Using PBE as implemented in the unnamed code, we computed the density, maximum atomic spin moment and mean nearest-neighbour distance of 10 crystals of space group P4mm. The table below summarizes these values.

| crystal | density (g/cm³) | max. spin moment of an atom (μB) | mean nearest-neighbour distance (Å) |
|---|---|---|---|
| Co3NiPtSi5 | 8.1 | 0.63 | 2.45 |
| NiBiSO2 | 7.1 | 0.34 | 2.10 |
| Fe6Co6NiPt | 9.5 | 2.81 | 2.45 |
| Co2CuPd | 9.6 | 1.84 | 2.51 |
| KTi2TaO6 | 4.8 | 0.89 | 1.99 |
| Mn3Co3Pt2 | 11.4 | 3.47 | 2.58 |
| ScTaMnCo | 9.5 | 0.41 | 2.64 |
| Fe2Co2Ni3Pt | 10.6 | 2.91 | 2.51 |
| Co2PdPt | 13.0 | 1.96 | 2.66 |
| FeCoNiPd | 9.3 | 2.78 | 2.48 |

The mean nearest-neighbour distance ranges from 1.99 Å for KTi2TaO6 up to 2.66 Å for Co2PdPt. As a rule, though not without exceptions, a higher density goes along with a larger mean nearest-neighbour distance in this set. The trend does not hold for Fe2Co2Ni3Pt and ScTaMnCo. Although the density of Fe2Co2Ni3Pt, 10.6 g/cm³, is higher than that of ScTaMnCo, 9.5 g/cm³, its mean nearest-neighbour distance is smaller, at 2.51 Å against 2.64 Å.

The calculations do not establish that every crystal listed here can be made, and a few of them exist only on paper.